### Computed mean nearest-neighbour distance and elastic constant C11 for crystals of space group R-3m

Using UPET 0.3.1, the mean nearest-neighbour distance and elastic constant C11 were calculated at the PET-OMAD-S level for 12 crystals of space group R-3m, and the values are summarised in the following table.

```
crystal     mean nearest-neighbour distance (Å)  C11 (GPa)
Ta2VMoC4                                  2.159     513.71
ZrTa4C5                                   2.228     493.61
TiTaC2                                    2.177     472.81
Nb5CN4                                    2.181     469.88
Zr3Nb2N5                                  2.230     408.70
YScAl2N4                                  2.161     390.90
Ta2Nb3As5                                 2.575     204.78
LiCoSe2                                   2.458     144.37
TaNb                                      2.892     126.75
Ag2Bi                                     2.891      93.97
CsLuS2                                    2.880      62.97
Sr2InTlCd4                                3.202      53.17
```

Ta2VMoC4 shows the highest elastic constant C11 (513.71 GPa) and Sr2InTlCd4 the lowest (53.17 GPa). The elastic constant C11 broadly decreases as the mean nearest-neighbour distance increases across the table. The comparison of ZrTa4C5 with YScAl2N4 runs counter to this trend. Although ZrTa4C5 has the larger mean nearest-neighbour distance of the two (2.228 Å against 2.161 Å), its elastic constant C11 is higher (493.61 GPa against 390.90 GPa). Another departure from the tendency concerns TaNb and CsLuS2, with mean nearest-neighbour distance values of 2.892 Å and 2.880 Å and elastic constant C11 values of 126.75 GPa and 62.97 GPa, respectively, so that the larger mean nearest-neighbour distance is here accompanied by the higher elastic constant C11.